Here we look at 8 films with (010) faces that contain oxygen. For each one the table gives ionisation energy, electron affinity, surface energy and minimum direct gap, calculated with PBEsol using VASP.

```
crystal       crystal structure    film  ionisation energy (eV)  electron affinity (eV)  surface energy (J/m²)  minimum direct gap (eV)
NaNO2(010)                 Imm2   5.4 Å                    6.36                    3.81                  0.323                     2.54
Zn2CdO3(010)               Imm2   5.0 Å                    6.16                    4.91                  0.993                     1.25
SbPO4(010)               P2_1/m  14.6 Å                    6.84                    3.19                  0.172                     3.76
HfTiO4(010)                  Pc   4.7 Å                    7.82                    4.01                  1.022                     3.84
Ag2SO4(010)                Fddd   8.5 Å                    6.15                    4.88                  0.248                     1.46
LaTaO4(010)                C2/c   5.7 Å                    6.82                    2.74                  1.154                     4.08
TiSiN2O(010)                 Cc   8.7 Å                    5.14                    3.38                  1.604                     1.76
Cd2SnO4(010)               Pbam   9.9 Å                    5.96                    5.28                  0.938                     0.68
```

Most crystals with a larger minimum direct gap also have a higher ionisation energy. This is a tendency, not a strict rule. The tendency does not hold everywhere. Take TiSiN2O(010) and Zn2CdO3(010). The minimum direct gap of TiSiN2O(010) is 1.76 eV and that of Zn2CdO3(010) is 1.25 eV, so TiSiN2O(010) has the larger minimum direct gap. Even so, the ionisation energy of TiSiN2O(010) is lower than that of Zn2CdO3(010), 5.14 eV compared with 6.16 eV.